**Crystals of space group C2/m: computed Debye temperature and shear modulus**

For 20 crystals of space group C2/m, Debye temperature and shear modulus were calculated with MACE-MPA-0 in MACE 0.3.16. The table sums up what came out.

```
crystal	elastic Debye temperature (K)	shear modulus (GPa)
YAl5N6	867.71	138.5
Mg4HfTiO8	583.58	73.2
ZrHfTiN3	570.77	131.4
Ta6C5	499.32	172.3
MnFe2	481.80	89.7
YScIn2N4	477.74	76.9
HfTaSi4	469.03	106.2
AlGa2Ag3O6	433.57	59.6
Ta2Nb4C3	432.02	98.8
Ti2Co3Pt2Ir	430.53	125.2
Ta2NbAlCo8	409.68	85.7
CoRuSi4	407.52	46.2
W6Mo	380.25	146.9
In4SiO8	365.70	39.6
Li2ScSbS4	351.34	26.8
Mg6ZnGeSe8	349.52	38.5
Mg3ZnSe4	347.44	38.1
V2Cd2O7	333.66	26.7
Al2NiS4	298.37	17.6
Ge7TeSe6	277.84	32.4
```

In most cases a higher Debye temperature goes along with a higher shear modulus. The trend breaks for Mg4HfTiO8 and W6Mo. With 583.58 K against 380.25 K, the Debye temperature of Mg4HfTiO8 is higher, while its shear modulus of 73.2 GPa is lower than the 146.9 GPa of W6Mo. The Debye temperature hardly differs between AlGa2Ag3O6 (433.57 K) and Ti2Co3Pt2Ir (430.53 K), while the shear modulus clearly does (59.6 GPa and 125.2 GPa). These results say nothing about whether each crystal can be made. A few of them exist only on paper.